Band gaps of crystals of space group C2/m that contain nitrogen

We ran LDA in GPAW on 13 crystals of space group C2/m that contain nitrogen. What came out is the band gaps you see in the table. The geometries here were relaxed with PBEsol first. These calculations used them as they were. The mean atomic mass is just the formula, worked out. No calculation needed.

```json
[
  {"crystal": "Zr2HfN3", "band gap (eV)": 0.000, "mean atomic mass (u)": 67.16},
  {"crystal": "NaN3", "band gap (eV)": 3.791, "mean atomic mass (u)": 16.25},
  {"crystal": "Hf5N5O2", "band gap (eV)": 0.000, "mean atomic mass (u)": 82.87},
  {"crystal": "Al5InN6", "band gap (eV)": 3.189, "mean atomic mass (u)": 27.81},
  {"crystal": "ScAlN2", "band gap (eV)": 0.655, "mean atomic mass (u)": 24.99},
  {"crystal": "Sc5In2N7", "band gap (eV)": 0.906, "mean atomic mass (u)": 39.46},
  {"crystal": "Hf2CrN3", "band gap (eV)": 0.000, "mean atomic mass (u)": 75.17},
  {"crystal": "Sc3In2N5", "band gap (eV)": 1.327, "mean atomic mass (u)": 43.45},
  {"crystal": "GaIn3N4", "band gap (eV)": 0.298, "mean atomic mass (u)": 58.78},
  {"crystal": "Al5GaN6", "band gap (eV)": 3.462, "mean atomic mass (u)": 24.06},
  {"crystal": "Y2ScInN4", "band gap (eV)": 0.877, "mean atomic mass (u)": 49.20},
  {"crystal": "Sc5Al2N7", "band gap (eV)": 0.262, "mean atomic mass (u)": 26.91},
  {"crystal": "KNa2N9", "band gap (eV)": 3.985, "mean atomic mass (u)": 17.60}
]
```

Now compare the band gap with the mean atomic mass. A larger band gap mostly comes with a lower mean atomic mass. The trend isn't perfect. Compare Sc3In2N5 with ScAlN2. Band gap: 1.327 eV and 0.655 eV. Mean atomic mass: 43.45 u and 24.99 u. So Sc3In2N5 has the larger band gap, but its mean atomic mass is higher. Mean band gap: 0.000 eV for the 3 crystals that contain hafnium, 1.875 eV for the others.